Computed outward shift of the neighbours and density of states near the Fermi level, point defects in crystals that contain oxygen

Below are outward shift of the neighbours and density of states near the Fermi level for 14 point defects in crystals that contain oxygen. All values come from PBEsol calculations run in the unnamed code.

| crystal | crystal structure | defect | mean outward shift of neighbours (Å) | DOS within 0.4 eV of the Fermi level (states/eV per atom) |
|---|---|---|---|---|
| RuWO4 | P-42_1m | O vacancy (next to 2 Ru and 1 W), cell of 23 atoms | -0.29 | 0.305 |
| Ba2TaSnO6 | P4/mmm | Ta-on-Sn antisite, cell of 40 atoms | -0.07 | 0.172 |
| CuBiTeO | P4/nmm | O vacancy, cell of 31 atoms | -0.03 | 0.160 |
| Sr2AlMoO6 | Fm-3m | Al-on-Mo antisite, cell of 40 atoms | 0.01 | 0.215 |
| Ag2P2O7 | C2/m | O vacancy (site 2 of 3), cell of 32 atoms | 0.08 | 0.307 |
| VCrO3 | R3c | Cr vacancy, cell of 39 atoms | 0.08 | 0.404 |
| Ba2LuCu3O6 | P4/mmm | Cu vacancy (4-fold site), cell of 47 atoms | 0.09 | 0.419 |
| CaCuO2 | P4/mmm | Ca vacancy, cell of 31 atoms | 0.14 | 0.319 |
| Re3MoO12 | P4/mmm | O vacancy (site 1 of 4), cell of 31 atoms | 0.18 | 0.280 |
| MgFe4GeO8 | F-43m | Fe vacancy, cell of 27 atoms | 0.19 | 0.488 |
| CsRbOs4O12 | F-43m | O vacancy (site 2 of 2), cell of 35 atoms | 0.20 | 0.535 |
| CaFeSO | P6_3mc | Ca vacancy, cell of 31 atoms | 0.23 | 0.628 |
| ThAgPO | P4/nmm | Th vacancy, cell of 31 atoms | 0.23 | 0.364 |
| LaCu7O12 | Im-3 | La-on-Cu antisite (4-fold site), cell of 40 atoms | 0.37 | 0.445 |

The La-on-Cu antisite in LaCu7O12 has the largest outward shift of the neighbours in the table (0.37 Å), and the O vacancy in RuWO4 has the smallest outward shift of the neighbours (-0.29 Å). In general, the density of states near the Fermi level increases with the outward shift of the neighbours, though not in every case. The trend does not always hold. The O vacancy in Re3MoO12 has a larger outward shift of the neighbours than the Cr vacancy in VCrO3 (0.18 Å against 0.08 Å), yet its density of states near the Fermi level is lower: 0.280 states/eV per atom compared with 0.404 states/eV per atom. The Th vacancy in ThAgPO and the Fe vacancy in MgFe4GeO8 also run against the trend. The outward shift of the neighbours of the Th vacancy in ThAgPO is larger (0.23 Å against 0.19 Å), but the density of states near the Fermi level of the Th vacancy in ThAgPO, 0.364 states/eV per atom, is lower than the 0.488 states/eV per atom found for the Fe vacancy in MgFe4GeO8.